Electron affinity and minimum direct gap in a set of films with (100) faces

Calculations with PBE, performed in VASP, provide the electron affinity and minimum direct gap of the 9 films with (100) faces tabulated below.

<table>
<tr><th>crystal</th><th>crystal structure</th><th>film</th><th>electron affinity (eV)</th><th>minimum direct gap (eV)</th></tr>
<tr><td>SrI2(100)</td><td>Pnma</td><td>6.3 Å</td><td>2.42</td><td>3.99</td></tr>
<tr><td>LiGeBO4(100)</td><td>I-4</td><td>11.4 Å</td><td>3.80</td><td>3.46</td></tr>
<tr><td>TaNbO5(100)</td><td>Pmn2_1</td><td>5.8 Å</td><td>3.88</td><td>2.52</td></tr>
<tr><td>Na3Ag2Cl5(100)</td><td>C2/m</td><td>17.2 Å</td><td>4.26</td><td>2.36</td></tr>
<tr><td>GaAlAs2(100)</td><td>Pmn2_1</td><td>4.1 Å</td><td>3.70</td><td>1.94</td></tr>
<tr><td>Al2GaAs3(100)</td><td>–</td><td>8 Å, As at the surface</td><td>4.10</td><td>1.53</td></tr>
<tr><td>In2O3(100)</td><td>C2/m</td><td>12.9 Å</td><td>5.58</td><td>0.92</td></tr>
<tr><td>Al6Sb2AsP3(100)</td><td>C2</td><td>12.3 Å</td><td>4.31</td><td>0.91</td></tr>
<tr><td>SiGe(100)</td><td>Pnma</td><td>19.6 Å, H-capped</td><td>3.91</td><td>0.39</td></tr>
</table>

Of all crystals listed, In2O3(100) shows the largest electron affinity (5.58 eV). At the other end of the range stands SrI2(100), with 2.42 eV. Crystals with a larger electron affinity tend to have a smaller minimum direct gap, although the relation is not strict. Against this tendency, TaNbO5(100) has a larger electron affinity than GaAlAs2(100) (3.88 eV and 3.70 eV) but a larger minimum direct gap (2.52 eV and 1.94 eV).